Mean nearest-neighbour distance, Debye temperature and shear modulus of crystals of two elements

The table below lists the mean nearest-neighbour distance, Debye temperature and shear modulus of 8 crystals of two elements, which I calculated with PW91 in VASP 6.6.1.

| crystal | structure | mean nearest-neighbour distance (Å) | elastic Debye temperature (K) | shear modulus (GPa) |
|---|---|---|---|---|
| AlN | NiAs type | 2.0503 | 1071.78 | 176.32 |
| SiC | NiAs type | 2.0416 | 1016.56 | 154.75 |
| FeNi3 | Cu3Au type | 2.5048 | 491.14 | 94.29 |
| FeRu | CsCl type | 2.5581 | 429.19 | 92.11 |
| Ni3Ge | Cu3Au type | 2.5328 | 447.39 | 82.64 |
| InN | wurtzite | 2.1837 | 371.05 | 52.59 |
| ScTe | NiAs type | 2.9552 | 273.46 | 32.97 |
| HgS | zinc blende | 2.6003 | 164.09 | 15.41 |

- Crystals with a higher Debye temperature tend to have a smaller mean nearest-neighbour distance, though not in every case.
- I find that Ni3Ge and InN break the tendency. Ni3Ge has the higher Debye temperature (447.39 K to 371.05 K), while its mean nearest-neighbour distance, 2.5328 Å, is larger than that of InN, 2.1837 Å.
- ScTe has the largest mean nearest-neighbour distance in the table, at 2.9552 Å, and SiC the smallest mean nearest-neighbour distance, at 2.0416 Å.